Calculated minimum direct gaps of crystals of four elements

The calculations cover 10 crystals of four elements. They were run with LDA in CP2K. The table collects the resulting minimum direct gaps. The atomic positions and cells had already been relaxed with PBE. The mean atomic mass follows from the formula, not from the calculations.

| crystal | structure | mean atomic mass (u) | minimum direct gap (eV) |
|---|---|---|---|
| Mg6Te2SeS3 | P31m | 48.0 | 1.56 |
| ScAlIn2O6 | R3 | 39.8 | 2.61 |
| ScGa2BP4 | Pm | 39.9 | 0.82 |
| KAlMo2O8 | P-3m1 | 32.2 | 3.81 |
| Zn4B3SbO10 | Cm | 32.0 | 2.90 |
| GaInCdO4 | Imma | 51.6 | 0.86 |
| Cd3PbTe2Se2 | Pm | 119.7 | 0.86 |
| ZnCd3Se2S2 | Cm | 78.1 | 0.46 |
| KAs4IO6 | P6/mmm | 46.8 | 2.61 |
| MgAlGaO4 | Imma | 26.4 | 3.53 |

Crystals with a higher mean atomic mass mostly have a smaller minimum direct gap. This is a tendency, not a strict rule. An exception appears with Mg6Te2SeS3 and ScGa2BP4. Of the two, Mg6Te2SeS3 has the higher mean atomic mass: 48.0 u versus 39.9 u. Its minimum direct gap, however, is larger: 1.56 eV versus 0.82 eV. Of all crystals in the table, KAlMo2O8 has the largest minimum direct gap, at 3.81 eV. The smallest minimum direct gap belongs to ZnCd3Se2S2, at 0.46 eV. For ScAlIn2O6 and ScGa2BP4, the mean atomic mass nearly matches, at 39.8 u and 39.9 u. The minimum direct gap clearly does not, at 2.61 eV and 0.82 eV. Consider the 3 crystals that contain aluminium. Their minimum direct gap averages 3.32 eV. For all other crystals, the average is 1.44 eV. These results do not tell us which crystals can be made. Some of the crystals exist only on paper.